### Table: electron affinity, ionisation energy and minimum direct gap of films that contain phosphorus

I've put the electron affinity, ionisation energy and minimum direct gap of 7 films that contain phosphorus into the table below. The figures come from rSCAN calculations run in GPAW 26.7.0. The structures had already been relaxed with r2SCAN before any of these calculations.

```
crystal         crystal structure                    film  electron affinity (eV)  ionisation energy (eV)  minimum direct gap (eV)
GaAlP2(11-20)                P3m1                   9.6 Å                     3.9                   5.943                      2.3
GaP(110)              zinc blende                  17.5 Å                     4.3                   5.636                      2.0
Al3As2P(110)                    –  12 Å, P at the surface                     4.3                   5.685                      1.9
Al2PN(11-20)                 P3m1                   8.6 Å                     3.8                   5.282                      1.5
AlGa3As3P(010)                 Cm                   9.9 Å                     4.3                   5.450                      1.5
In2AsP(11-20)                 R3m                   8.4 Å                     4.0                   5.356                      1.3
GaIn2P3(010)                 Imm2                   6.1 Å                     4.4                   5.308                      1.3
```

There is a general tendency for the ionisation energy to be higher where the minimum direct gap is larger. There are exceptions, such as Al2PN(11-20) compared with In2AsP(11-20). The minimum direct gap is larger for Al2PN(11-20), at 1.5 eV rather than 1.3 eV, and yet the ionisation energy is lower, at 5.282 eV rather than 5.356 eV.